Let's look at 10 crystals of space group Immm that contain platinum. We use VASP with PBE+U to calculate their lattice parameter b and maximum atomic spin moment, and the table sums them up.

```
crystal       b (Å)  max. spin moment of an atom (μB)
Gd3Ga5Pt2Ge4  10.43                              6.93
Gd3Ga9Pt2     10.13                              6.93
Gd3Ga8Pt3     10.00                              6.94
Gd6GaPt2       9.73                              7.02
EuPtGe2        9.04                              6.71
GdPtGe2        8.81                              6.92
EuGa6Fe2Pt4    8.56                              6.71
GdPtSi2        8.54                              6.91
EuAl4Ga2Pt6    8.45                              6.70
CaMn3Pt4O12    7.75                              4.50
```

The table shows a clear tendency. Crystals whose maximum atomic spin moment is larger mostly have a lattice parameter b that is larger too. Gd6GaPt2 breaks this: its maximum atomic spin moment is 7.02 μB against 6.93 μB for Gd3Ga5Pt2Ge4, so it has the larger maximum atomic spin moment, yet its lattice parameter b of 9.73 Å is smaller than the 10.43 Å of Gd3Ga5Pt2Ge4.